# Computed volume per atom, bulk modulus and shear modulus of crystals of space group Amm2

The table lists volume per atom, bulk modulus and shear modulus for 9 crystals of space group Amm2. We compute every value with PET-OMAD-S, running UPET 0.3.1.

| crystal | volume per atom (Å³) | bulk modulus (GPa) | shear modulus (GPa) |
|---|---|---|---|
| TaNbN2 | 10.658 | 307 | 196 |
| Zr3HfCN3 | 11.907 | 235 | 145 |
| Zr2TiTaSi8 | 15.249 | 138 | 92 |
| Ba2TiSnO6 | 13.480 | 131 | 85 |
| Si7C | 17.240 | 100 | 59 |
| Sr2Zn5Pt5 | 17.851 | 114 | 41 |
| Ca2GaGe | 24.667 | 44 | 32 |
| AlIn3Sb3As | 31.465 | 44 | 22 |
| Ca2CdSb | 28.806 | 38 | 22 |

AlIn3Sb3As has the largest volume per atom in the table, 31.465 Å³, and TaNbN2 has the smallest, 10.658 Å³. If we compare any two crystals, the one with the higher shear modulus most often has the smaller volume per atom. Zr2TiTaSi8 breaks this: its shear modulus is 92 GPa against 85 GPa for Ba2TiSnO6, so it has the higher shear modulus, yet its volume per atom of 15.249 Å³ is larger than the 13.480 Å³ of Ba2TiSnO6. A calculation like this does not settle whether all these crystals can be made. Some of them exist only on paper.